Crystals of two elements: elastic constant C12, Young's modulus and elastic constant C11

Below you'll find elastic constant C12, Young's modulus and elastic constant C11 for 9 crystals of two elements. These are calculated values (r2SCAN+SOC, run in the unnamed code).

| crystal | C12 (GPa) | Young's modulus (GPa) | C11 (GPa) |
|---|---|---|---|
| InN (rock salt) | 132 | 275 | 293 |
| WO3 (ReO3 type) | 51 | 351 | 668 |
| HfW2 (cubic Laves) | 172 | 268 | 348 |
| TiRu (CsCl type) | 119 | 299 | 449 |
| GeO2 (P4_12_12) | 2 | 55 | 49 |
| SnS (rock salt) | 16 | 84 | 144 |
| HfN (rock salt) | 119 | 415 | 614 |
| ReO3 (ReO3 type) | 60 | 352 | 675 |
| TaIr3 (Cu3Au type) | 235 | 556 | 575 |

At the top end for Young's modulus is TaIr3 with 556 GPa. At the bottom is GeO2 with 55 GPa. Going up in elastic constant C11, the Young's modulus mostly goes up as well: a higher elastic constant C11 tends to come with a higher Young's modulus. It doesn't hold for WO3 and TaIr3. With 668 GPa against 575 GPa, WO3 has the higher elastic constant C11 of the two, yet its Young's modulus (351 GPa) is lower than that of TaIr3 (556 GPa).